For 8 crystals that contain selenium, this entry gives volume per atom and density as obtained from PBEsol calculations in VASP 6.6.1. Only the formula is needed for the mean atomic mass, which is therefore not a result of the calculations.

```
crystal    structure  mean atomic mass (u)  volume per atom (Å³)  density (g/cm³)
WSe2        P6_3/mmc                   114                 20.51             9.22
PtSe2           Ibam                   118                 20.80             9.39
WSe      zinc blende                   131                 21.90             9.96
SnSe2           R-3m                    92                 26.97             5.68
PbSe       NiAs type                   143                 28.74             8.27
HgSe     zinc blende                   140                 29.02             8.00
WSe3       ReO3 type                   105                 29.26             5.97
SbAsSe4       P4/mmm                    85                 30.51             4.65
```

The volume per atom and the density mostly move in opposite directions in this table. Compared with WSe2, WSe has a larger volume per atom, 21.90 Å³ against 20.51 Å³. Even so, its density of 9.96 g/cm³ is higher than that of WSe2, 9.22 g/cm³. Although WSe has the larger volume per atom, it is the denser of the two because its atoms are heavier on average: 131 u against 114 u for WSe2. Density is the mean atomic mass divided by the volume per atom, so the heavier atoms outweigh the extra room. SbAsSe4 shows the largest volume per atom in the table (30.51 Å³), while WSe2 shows the smallest (20.51 Å³).